# Antimony-doped crystals: maximum atomic spin moment and maximum gap near the Fermi level

This table gathers 10 antimony-doped crystals and gives the maximum atomic spin moment and maximum gap near the Fermi level of each, as r2SCAN predicts them in VASP.

| crystal | crystal structure | defect | max. spin moment of an atom (μB) | max. gap near the Fermi level (eV) |
|---|---|---|---|---|
| Si3N4 | P6_3/m | Sb-doped, cell of 28 atoms | 0.23 | 1.8 |
| Mg2SiSnO6 | R3 | Sb-doped, cell of 40 atoms | 0.26 | 2.9 |
| Cd5HgSe5S | R3 | Sb-doped, cell of 48 atoms | 0.25 | 0.3 |
| GeNi2O4 | spinel | Sb-doped, cell of 28 atoms | 1.63 | 1.0 |
| Mg6Se5S | C2/m | Sb-doped, cell of 48 atoms | 0.26 | 1.2 |
| Al2CuAsSe2 | I-4m2 | Sb-doped, cell of 30 atoms | 0.17 | 0.8 |
| HfSiC2 | R3m | Sb-doped, +2.25% biaxial strain in the (0001) plane, cell of 28 atoms | 0.06 | 1.1 |
| GeCS4 | I-4 | Sb-doped, cell of 30 atoms | 0.14 | 0.9 |
| SiGeN2O | Cm | Sb-doped, cell of 35 atoms | 0.23 | 1.5 |
| SiGe3Sn2N8 | Pm | Sb-doped, cell of 28 atoms | 0.26 | 0.5 |

No crystal here has a maximum gap near the Fermi level above that of Sb-doped Mg2SiSnO6, 2.9 eV, and none falls below that of Sb-doped Cd5HgSe5S, 0.3 eV. This set of crystals reveals no clear connection between the maximum gap near the Fermi level and the maximum atomic spin moment. On average, the maximum gap near the Fermi level comes to 1.8 eV for the 3 crystals that contain oxygen and to 0.9 eV for the rest.